**Crystals that contain molybdenum: volume per atom and formation energy**

Listed here are 12 crystals that contain molybdenum with their volume per atom and formation energy. The values come from calculations with PET-OMat-S, run in UPET 0.3.1.

```
crystal                volume per atom (Å³)  formation energy (eV/atom)
VMoN2 (Pmm2)                           9.42                     -0.8501
TiMoN2 (P-3m1)                         9.92                     -1.0094
Ti2MoCN2 (P3m1)                        9.95                     -1.0834
NbMoN2 (P-3m1)                        10.56                     -0.7056
RuMoP (P-62m)                         13.71                     -0.4893
NiMoSi (half-Heusler)                 14.53                      0.0279
NbCoMo (Ima2)                         14.83                     -0.0758
NiRuMo6 (Pm-3)                        14.95                      0.0355
Zr2Ru3MoSi3 (Amm2)                    15.38                     -0.7488
NbPt2Mo5 (P-4m2)                      15.99                     -0.1712
W3Mo2 (Fmmm)                          16.02                     -0.0023
ErNbMo4 (F-43m)                       18.34                      0.0609
```

The volume per atom ranges from 9.42 Å³ for VMoN2 to 18.34 Å³ for ErNbMo4. In most cases, a crystal whose volume per atom is larger also has a higher formation energy.

Zr2Ru3MoSi3 runs against this tendency: its volume per atom of 15.38 Å³ is larger than that of NiMoSi (14.53 Å³), yet its formation energy, -0.7488 eV/atom, is lower than the 0.0279 eV/atom of NiMoSi. The 4 crystals that contain nitrogen have a mean volume per atom of 9.96 Å³. The others average 15.47 Å³.